### The volume per atom, effective electron mass and density of crystals of four elements

The volume per atom, effective electron mass and density of 14 crystals of four elements are shown below. They were computed with VASP 6.6.1 at the PBE level.

<table>
<tr><th>crystal</th><th>structure</th><th>volume per atom (Å³)</th><th>electron mass (mₑ)</th><th>density (g/cm³)</th></tr>
<tr><td>Zr2SnPb3O9</td><td>Amm2</td><td>14.8</td><td>0.386</td><td>8.00</td></tr>
<tr><td>La3Ge2N3O4</td><td>Immm</td><td>13.0</td><td>0.269</td><td>7.12</td></tr>
<tr><td>ScTaSn2O6</td><td>Amm2</td><td>14.3</td><td>0.395</td><td>6.52</td></tr>
<tr><td>Si4BiSb3O14</td><td>R-3m</td><td>10.9</td><td>0.389</td><td>6.33</td></tr>
<tr><td>BaCaSn2O6</td><td>Imm2</td><td>13.9</td><td>0.328</td><td>6.09</td></tr>
<tr><td>InTlBi2F8</td><td>Cm</td><td>22.4</td><td>0.863</td><td>5.50</td></tr>
<tr><td>BaSrTi2O6</td><td>P4/mmm</td><td>12.7</td><td>0.589</td><td>5.46</td></tr>
<tr><td>Zn2CdSeS2</td><td>P3m1</td><td>23.2</td><td>0.113</td><td>4.62</td></tr>
<tr><td>Cs3SbAsI9</td><td>P3m1</td><td>47.5</td><td>0.307</td><td>4.34</td></tr>
<tr><td>Ca2ZnCdO4</td><td>P-42m</td><td>16.1</td><td>0.315</td><td>4.15</td></tr>
<tr><td>Cs2Zn3TeN2</td><td>P6/mmm</td><td>31.5</td><td>0.211</td><td>4.07</td></tr>
<tr><td>Cs3K3ZnSe4</td><td>P6_3mc</td><td>37.8</td><td>0.295</td><td>3.59</td></tr>
<tr><td>Al3SbAs2O12</td><td>C2</td><td>15.2</td><td>0.685</td><td>3.31</td></tr>
<tr><td>Mg8TeSe3S4</td><td>P3m1</td><td>25.7</td><td>0.232</td><td>2.77</td></tr>
</table>

The density ranges from 2.77 g/cm³ for Mg8TeSe3S4 to 8.00 g/cm³ for Zr2SnPb3O9. Most crystals with a higher density show a smaller volume per atom. Zr2SnPb3O9 goes against this tendency when set beside BaSrTi2O6. Its density is higher (8.00 g/cm³ against 5.46 g/cm³). Its volume per atom is larger (14.8 Å³ against 12.7 Å³). Although its atoms take up more room, Zr2SnPb3O9 is denser than BaSrTi2O6. Its atoms are heavier on average, at 71.1 u against 41.7 u. Since density is mean atomic mass over volume per atom, this explains the difference. Ca2ZnCdO4 and Cs2Zn3TeN2 show how the volume per atom can differ at a similar density. The density is 4.15 g/cm³ and 4.07 g/cm³. The volume per atom is 16.1 Å³ and 31.5 Å³. Averaged over the 3 crystals that contain tin, the density is 6.87 g/cm³. Averaged over the others, it is 4.66 g/cm³. Calculations with PBE usually overestimate volumes slightly. This makes the densities slightly too low.